## Formation energy, mean nearest-neighbour distance and density across a set of crystals that contain lead

The values in this table were calculated, not taken from elsewhere: formation energy, mean nearest-neighbour distance and density for 7 crystals that contain lead, from PBEsol runs in VASP 6.6.1. Unlike the other columns, the mean atomic mass came from the formula alone.

| crystal | structure | formation energy (eV/atom) | mean nearest-neighbour distance (Å) | density (g/cm³) | mean atomic mass (u) |
|---|---|---|---|---|---|
| Si2PbN4 | Imma | -0.09 | 1.89 | 7.207 | 45.63 |
| Rb2PbCl6 | Fm-3m | -1.35 | 2.77 | 3.704 | 65.65 |
| Si3Ge4Pb | Pmm2 | 0.13 | 2.43 | 5.182 | 72.75 |
| ZnPb2N2 | I4/mmm | 0.50 | 2.01 | 9.446 | 101.56 |
| Pb4CCl4 | I4/mmm | -0.24 | 2.79 | 7.461 | 109.18 |
| SiPb | CsCl type | 0.52 | 3.10 | 8.556 | 117.64 |
| Pb2TeS | P3m1 | -0.39 | 3.03 | 7.968 | 143.51 |

There was a general tendency for a higher mean atomic mass to go with a larger mean nearest-neighbour distance. This did not hold for ZnPb2N2 compared with Rb2PbCl6. With a higher mean atomic mass of 101.56 u against 65.65 u, ZnPb2N2 still had a smaller mean nearest-neighbour distance, 2.01 Å against 2.77 Å.